The table lists the distance to the site's neighbours and substitution energy of 10 point defects in crystals that contain copper. All values were calculated with MACE-MPA-0 in MACE 0.3.16.

```
crystal,crystal structure,defect,mean distance to neighbours (Å),substitution energy (eV)
Al2CuIr,Cmme,"In-doped, +1.2% biaxial strain in the (010) plane, cell of 32 atoms",2.7807,1.8
Al4CoCu2Ir,Cmm2,"Fe-doped, cell of 32 atoms",2.7352,0.5
CdCu2SnSe4,I-42m,"Sb-doped, cell of 32 atoms",2.7270,0.9
ZnCu2GeSe4,I-42m,"Ga-doped, cell of 32 atoms",2.4532,-0.9
CaCuH3,cubic perovskite,"Ga-doped, cell of 40 atoms",1.8955,1.9
AlCuSe2,I-42d,"Te-doped, cell of 32 atoms",2.5861,0.7
AlCu6Ir,P4/mmm,"Ru-doped, cell of 32 atoms",2.6192,0.6
CuO,P4_2/mmc,"In-doped, cell of 32 atoms",2.1301,-1.0
Cu4SnP10,R3m,"O-doped, cell of 30 atoms",2.3424,-1.1
TiAl4Cu,I4/mmm,"Au-doped, cell of 24 atoms",2.7295,-0.4
```

The distance to the site's neighbours does not follow the substitution energy in any clear way in these data. Of the crystals listed, 3 contain iridium. On average their substitution energy is 1.0 eV. The other crystals average 0.0 eV. The substitution energy is highest for Ga-doped CaCuH3 and lowest for O-doped Cu4SnP10. The values are 1.9 eV and -1.1 eV.

The defects listed have no charge. Their energies use the pure elements as the source and sink of atoms.